Calculated mean nearest-neighbour distance and Fermi velocity for crystals that contain hafnium

Below are the mean nearest-neighbour distance and Fermi velocity of 16 crystals that contain hafnium. Each value comes from a PBE calculation carried out in CP2K 2026.2.

| crystal | structure | mean nearest-neighbour distance (Å) | mean Fermi velocity (×10⁵ m/s) |
|---|---|---|---|
| HfC2 | P6/mmm | 2.057 | 8.967 |
| HfTiNO | R3m | 2.164 | 5.026 |
| HfTaCN | P4/mmm | 2.242 | 8.844 |
| HfWC2 | P-3m1 | 2.250 | 3.947 |
| ZrHfN2 | P-6m2 | 2.278 | 4.624 |
| HfNbC2 | P-3m1 | 2.308 | 5.359 |
| HfB | rock salt | 2.417 | 6.720 |
| HfV3 | Cmmm | 2.537 | 2.513 |
| Li2HfTa | Pmm2 | 2.822 | 4.367 |
| Hf2Zn | I4/mmm | 2.917 | 3.947 |
| Zr2HfZn | Heusler | 2.983 | 2.965 |
| Zr2HfAl | Heusler | 3.002 | 2.545 |
| Hf3Sn | Fm-3m | 3.053 | 2.094 |
| HfIn | CsCl type | 3.065 | 3.794 |
| ZrHf | CsCl type | 3.085 | 3.743 |
| YHf2Nb | Pmm2 | 3.085 | 2.716 |

The highest Fermi velocity belongs to HfC2 (8.967 ×10⁵ m/s) and the lowest to Hf3Sn (2.094 ×10⁵ m/s). On the whole, the Fermi velocity is lower where the mean nearest-neighbour distance is larger, although the rule is not strict.

Not every pair fits, however. Compared with HfV3, HfIn has the larger mean nearest-neighbour distance, 3.065 Å against 2.537 Å, and still its Fermi velocity of 3.794 ×10⁵ m/s is higher than the 2.513 ×10⁵ m/s of HfV3. If we separate the 4 crystals that contain carbon from the rest, their mean Fermi velocity is 6.779 ×10⁵ m/s, compared with 3.754 ×10⁵ m/s for the rest.